For this table we calculated the minimum direct gaps of 11 crystals of three elements, using GLLB-SC as implemented in GPAW 26.7.0. Structure relaxation was done in an earlier step, using r2SCAN+D3(BJ). The mean atomic mass column needs no calculation of its own, since the formula fixes it.

| crystal | minimum direct gap (eV) | mean atomic mass (u) |
|---|---|---|
| CaMg2Cl6 (C2/m) | 8.8 | 33 |
| MgCd2Cl6 (P-31m) | 6.4 | 51 |
| ZnCd2Cl6 (P-3m1) | 6.1 | 56 |
| Hg2TeO3 (Pma2) | 4.0 | 96 |
| Hg2ICl (I4mm) | 3.4 | 141 |
| InCuBr4 (C2/m) | 2.2 | 83 |
| SnSeS (C2/m) | 1.9 | 77 |
| Sb4Se3S3 (Pmn2_1) | 1.9 | 82 |
| WMoSe4 (Cm) | 1.8 | 99 |
| Hf2Se3S (Pm) | 1.5 | 104 |
| Hf2Se3S (P-3m1) | 1.4 | 104 |

The minimum direct gap spans from 1.4 eV for Hf2Se3S (P-3m1) up to 8.8 eV for CaMg2Cl6. Looking at minimum direct gap and mean atomic mass side by side, most crystals with a larger minimum direct gap show a lower mean atomic mass.

One exception is Hg2TeO3. Its minimum direct gap is larger than that of SnSeS (4.0 eV against 1.9 eV), yet its mean atomic mass is higher (96 u against 77 u). Hg2ICl and WMoSe4 form another exception. The minimum direct gap of Hg2ICl is 3.4 eV and that of WMoSe4 is 1.8 eV, so Hg2ICl has the larger minimum direct gap of the two. Its mean atomic mass, however, is higher: 141 u for Hg2ICl against 99 u for WMoSe4. Grouping the rows helps here: the crystals that contain chlorine, 4 in all, have a mean minimum direct gap of 6.2 eV, and the others have a mean of 2.1 eV.